### Survey of ionisation energy, electron affinity and band gap across films with (11-20) faces

This table reports calculated ionisation energy, electron affinity and band gap for 8 films with (11-20) faces. All values come from rev-vdW-DF2 calculations performed in VASP. The calculations were performed on structures that had been relaxed with r2SCAN beforehand.

| crystal | crystal structure | film | ionisation energy (eV) | electron affinity (eV) | band gap (eV) |
|---|---|---|---|---|---|
| GeC5(11-20) | P3m1 | 8.3 Å | 5.06 | 4.6 | 0.5 |
| InSb(11-20) | wurtzite | 6.9 Å | 5.07 | 4.4 | 0.7 |
| In2AsP(11-20) | R3m | 10.6 Å | 5.15 | 4.4 | 0.7 |
| AlGa2As3(11-20) | P3m1 | 10.0 Å | 5.21 | 4.4 | 0.8 |
| CdGeO3(11-20) | R-3c | 7.9 Å | 6.75 | 5.7 | 1.0 |
| GaInP2(11-20) | P3m1 | 6.0 Å | 5.68 | 4.6 | 1.1 |
| Ga3AlAs4(11-20) | P3m1 | 10.0 Å | 5.34 | 4.1 | 1.3 |
| ZnCdSe2(11-20) | P3m1 | 6.2 Å | 6.00 | 4.2 | 1.8 |

Crystals with a higher ionisation energy tend to have a larger band gap as well, although the trend is not without exceptions. One departure from the trend concerns CdGeO3(11-20) and Ga3AlAs4(11-20). With 6.75 eV against 5.34 eV, CdGeO3(11-20) has the higher ionisation energy, but its band gap (1.0 eV) is smaller than that of Ga3AlAs4(11-20) (1.3 eV). The band gap ranges from 0.5 eV for GeC5(11-20) to 1.8 eV for ZnCdSe2(11-20).